**Effective electron mass, longitudinal speed of sound and Young's modulus for crystals that contain aluminium**

Covered here: 10 crystals that contain aluminium, each with its effective electron mass, longitudinal speed of sound and Young's modulus as calculated by PBEsol in the unnamed plane-wave code.

```
crystal	structure	electron mass (mₑ)	longitudinal speed of sound (km/s)	Young's modulus (GPa)
ScAl2GaN4	Pm	0.314	8.442	210.30
ScAl2In3N6	Cm	0.172	6.640	166.22
AlGaInP3	Cm	0.148	5.929	108.09
AlGa2In2P5	Cm	0.106	5.666	105.78
AlGa2As3	I-4m2	0.055	5.145	104.79
AlGaIn2As2P2	Fmm2	0.066	4.999	91.30
AlIn5As3P3	P3m1	0.030	4.620	80.36
GaAlSb2	P3m1	0.041	4.324	73.87
Al2CuAgS4	I-42m	0.210	5.616	73.32
LiAl2AgS4	I-4	0.270	5.362	58.67
```

Across the table, longitudinal speed of sound mostly increases along with Young's modulus, so a higher Young's modulus tends to mean a higher longitudinal speed of sound. Consider AlGaIn2As2P2 and Al2CuAgS4. Although the Young's modulus of AlGaIn2As2P2 is higher (91.30 GPa against 73.32 GPa), its longitudinal speed of sound is lower: 4.999 km/s against 5.616 km/s. At 210.30 GPa, the Young's modulus of ScAl2GaN4 is the highest listed. LiAl2AgS4 sits at the other end with 58.67 GPa.